Notes on density of states near the Fermi level, outward shift of the neighbours, defect formation energy and maximum shift of a host atom of point defects in crystals that contain molybdenum

I used the unnamed code with r2SCAN to calculate the density of states near the Fermi level, outward shift of the neighbours, defect formation energy and maximum shift of a host atom of the 8 point defects in crystals that contain molybdenum in this table.

```
crystal    crystal structure                                                                                    defect  DOS within 0.4 eV of the Fermi level (states/eV per atom)  mean outward shift of neighbours (Å)  defect formation energy (eV)  max. shift of a host atom (Å)
Sr4AlMoO8               Cmmm                                                O vacancy (next to 1 Mo), cell of 27 atoms                                                      0.167                                -0.036                          5.79                          0.091
Al10WMo                 P312                                                Al vacancy (site 4 of 5), cell of 35 atoms                                                      0.260                                -0.033                          2.07                          0.123
W3Mo5N8                   Cm                                          W-on-Mo antisite (site 3 of 3), cell of 32 atoms                                                      0.346                                -0.015                          0.51                          0.021
NbMoN2                  P3m1                                         Mo-on-Nb antisite (site 2 of 2), cell of 32 atoms                                                      0.304                                -0.014                          1.12                          0.097
WMo                     C2/m                                 W-on-Mo antisite (next to 4 Mo and 4 W), cell of 24 atoms                                                      0.510                                 0.001                          0.00                          0.002
TaMoN2                 P-3m1                                         Mo-on-Ta antisite (site 1 of 2), cell of 32 atoms                                                      0.350                                 0.009                          0.88                          0.111
NbMo                    Cmmm                                                       Nb-on-Mo antisite, cell of 32 atoms                                                      0.688                                 0.029                          0.25                          0.035
Ti3MoN2                 Imm2  Mo-on-Ti antisite (site 3 of 3), −3% biaxial strain in the (001) plane, cell of 30 atoms                                                      0.633                                 0.046                          1.85                          0.133
```

Sorting by density of states near the Fermi level roughly sorts by outward shift of the neighbours too, since higher densities of states near the Fermi level tend to come with larger outward shifts of the neighbours. An exception is the W-on-Mo antisite in W3Mo5N8: its density of states near the Fermi level is higher than that of the Mo-on-Nb antisite in NbMoN2 (0.346 states/eV per atom against 0.304 states/eV per atom), yet its outward shift of the neighbours is smaller (-0.015 Å against -0.014 Å). Of all entries, the Mo-on-Ti antisite in Ti3MoN2 comes out with the largest outward shift of the neighbours (0.046 Å). The smallest outward shift of the neighbours is that of the O vacancy in Sr4AlMoO8, at -0.036 Å.